This table collects our PBE results for the Fermi velocity and mean nearest-neighbour distance of 8 crystals that contain iron. We run all calculations in GPAW.

```
crystal            mean Fermi velocity (×10⁵ m/s)  mean nearest-neighbour distance (Å)
FePt (P4/mmm)                               4.995                               2.7003
FePt (WC type)                              3.725                               2.6960
Mn2FeIr (Heusler)                           3.221                               2.5479
FeGe2 (P4/mmm)                              2.489                               2.4959
VFeCoGe (F-43m)                             1.934                               2.4946
FeCo2 (CdI2 type)                           3.111                               2.4877
Fe3Ge (Fm-3m)                               3.073                               2.4856
VFe2Si (Heusler)                            1.581                               2.4412
```

Of all entries, FePt (P4/mmm) shows the largest mean nearest-neighbour distance (2.7003 Å) and VFe2Si the smallest mean nearest-neighbour distance (2.4412 Å). In most cases, a higher Fermi velocity goes with a larger mean nearest-neighbour distance. The tendency does not hold for FeCo2 and FeGe2. Although FeCo2 has the higher Fermi velocity of the two, 3.111 ×10⁵ m/s against 2.489 ×10⁵ m/s, its mean nearest-neighbour distance of 2.4877 Å is smaller than the 2.4959 Å of FeGe2.